Listed are 11 point defects in crystals that contain titanium with their defect formation energy and maximum shift of a host atom, all calculated with MACE-MPA-0 as implemented in MACE.

| crystal | crystal structure | defect | defect formation energy (eV) | max. shift of a host atom (Å) |
|---|---|---|---|---|
| Ti5TlSe8 | C2/m | Tl interstitial, cell of 29 atoms | 1.69 | 1.41 |
| Ba2TiTaO6 | P4/mmm | H interstitial, cell of 31 atoms | 1.81 | 0.57 |
| TiB | Pnma | O interstitial, cell of 33 atoms | -2.29 | 0.36 |
| TiAlO3 | R3c | O vacancy, cell of 39 atoms | 5.83 | 0.31 |
| TiNbRu2 | P4/mmm | Ru vacancy, cell of 31 atoms | 1.69 | 0.17 |
| TiIrSi2 | P2_1/m | Ti-on-Ir antisite, cell of 32 atoms | 0.87 | 0.14 |
| TiTaRu2 | Heusler | Ru vacancy, cell of 31 atoms | 2.02 | 0.14 |
| Mg2TiGeO6 | R3 | Ge-on-Mg antisite (site 2 of 2), cell of 40 atoms | 4.00 | 0.13 |
| TiAl2CoNi2 | Amm2 | Al vacancy (next to 4 Al, 4 Co, 4 Ni and 2 Ti), cell of 23 atoms | 2.61 | 0.12 |
| BaTiO3 | cubic perovskite | Ba vacancy, cell of 34 atoms | 7.87 | 0.11 |
| SrTiO3 | cubic perovskite | Sr vacancy, cell of 34 atoms | 7.86 | 0.10 |

As a rule, though not strictly, the defect formation energy falls as the maximum shift of a host atom rises in this table. The tendency does not hold for the H interstitial in Ba2TiTaO6 and the Ti-on-Ir antisite in TiIrSi2. With a larger maximum shift of a host atom (0.57 Å against 0.14 Å), the H interstitial in Ba2TiTaO6 still has a higher defect formation energy (1.81 eV against 0.87 eV). The O vacancy in TiAlO3 is also an exception: its maximum shift of a host atom of 0.31 Å is larger than the 0.14 Å of the Ru vacancy in TiTaRu2, yet its defect formation energy of 5.83 eV is higher than that of the Ru vacancy in TiTaRu2 (2.02 eV). The 5 crystals that contain oxygen have a mean defect formation energy of 5.47 eV, the others one of 1.10 eV.

All defects are in the neutral state. Their energies refer to exchange of atoms with the pure elements.